**Calculated elastic constant C33, elastic constant C13 and Young's modulus of crystals of space group P-3m1**

The following table gives elastic constant C33, elastic constant C13 and Young's modulus for 14 crystals of space group P-3m1. These are calculated values, obtained with MACE 0.3.16 at the MACE-MPA-0 level.

| crystal | C33 (GPa) | C13 (GPa) | Young's modulus (GPa) |
|---|---|---|---|
| CsKI2 | 21.50 | 7 | 13.4 |
| AlIr2Si2 | 283.17 | 171 | 195.0 |
| RuMoN2 | 580.15 | 176 | 302.5 |
| MgZn2P2 | 111.73 | 46 | 79.2 |
| ScFeAu2O4 | 344.90 | 96 | 112.5 |
| Sc2GaN3 | 406.45 | 94 | 289.6 |
| LaCeCu2Sn2 | 47.83 | 46 | 85.2 |
| Zn3Te2Se | 91.46 | 38 | 64.7 |
| Ti3Al2Mo | 267.83 | 77 | 165.9 |
| Zr2TiS6 | 143.66 | 27 | 129.3 |
| Hf5NbC2N4 | 426.83 | 192 | 385.9 |
| Co2Cu | 338.47 | 86 | 224.9 |
| CdCu2SiO4 | 340.07 | 109 | 84.0 |
| VCuS2 | 152.39 | 64 | 70.2 |

The data suggest that the Young's modulus is generally higher for crystals with a higher elastic constant C33. ScFeAu2O4 and AlIr2Si2 are an exception: the elastic constant C33 of ScFeAu2O4 is higher (344.90 GPa against 283.17 GPa), but its Young's modulus of 112.5 GPa is lower than that of AlIr2Si2 (195.0 GPa). CdCu2SiO4 and Ti3Al2Mo should be flagged as well. In spite of the higher elastic constant C33 of CdCu2SiO4 (340.07 GPa, compared with 267.83 GPa for Ti3Al2Mo), the Young's modulus of CdCu2SiO4 is lower, at 84.0 GPa against 165.9 GPa. For the 3 entries that contain nitrogen, the mean Young's modulus is 326.0 GPa. The remaining entries have a mean of 111.3 GPa. The highest Young's modulus belongs to Hf5NbC2N4 (385.9 GPa) and the lowest to CsKI2 (13.4 GPa).

Whether each of these crystals can actually be prepared is not shown by such calculations, and some of them are purely hypothetical.